The table lists the volume per atom, formation energy and density of 13 crystals of space group Pmmm, calculated with PBE in CP2K.

```
crystal     volume per atom (Å³)  formation energy (eV/atom)  density (g/cm³)
YCd4SbS3O                 24.038                      -0.717            5.336
YTiC4                      9.615                       0.115            5.320
TiMoSi2                   14.439                      -0.322            5.750
Ta4Si3Ge                  16.051                      -0.189           11.388
CoNi3Si8                  13.180                      -0.373            4.826
CsLaSi4                   28.814                      -0.214            3.690
ZrHf2TiO8                 12.245                      -3.375            7.052
Hf2TiNbSi4                16.472                      -0.441            7.688
CoPt3Si8                  15.385                      -0.443            7.815
CsKPdBr4                  40.539                      -1.312            3.499
NiPd3Si8                  15.645                      -0.195            5.330
CoPd3Si8                  15.400                      -0.242            5.417
TiTaSi2                   15.214                      -0.396            7.776
```

The density is highest for Ta4Si3Ge (11.388 g/cm³) and lowest for CsKPdBr4 (3.499 g/cm³). Within this table, the volume per atom does not follow the density in any clear way. Dividing the mean atomic mass (in u) by the volume per atom (in Å³) and multiplying by 1.6605 gives the density in g/cm³. YCd4SbS3O and YTiC4 have nearly the same density, 5.336 g/cm³ and 5.320 g/cm³, but clearly different volumes per atom, 24.038 Å³ and 9.615 Å³. In CoNi3Si8 4.826 g/cm³, CoPd3Si8 5.417 g/cm³, CoPt3Si8 7.815 g/cm³, only one element changes, down its group, and the density grows with every step. Splitting the table gives a mean density of 4.749 g/cm³ for the 3 crystals that contain palladium and 6.664 g/cm³ for all others.